For 9 crystals that contain oxygen, the table gives density and band gap as calculated with WC in GPAW 26.7.0.

| crystal | structure | density (g/cm³) | band gap (eV) |
|---|---|---|---|
| AlPO4 | I-4 | 2.1 | 5.827 |
| Sr6SnPbO2 | Fm-3m | 5.5 | 0.000 |
| CuO | P4_2/mmc | 6.1 | 0.000 |
| W3MoO12 | I4mm | 6.3 | 0.338 |
| WO3 | P4/nmm | 6.9 | 0.541 |
| HfZn2GeO6 | R3 | 7.5 | 2.988 |
| LuScO3 | P3m1 | 7.6 | 3.578 |
| LaO | rock salt | 7.7 | 0.000 |
| PbTiO3 | P4mm | 8.0 | 1.631 |

Across the table, the band gap and the density vary without a clear connection.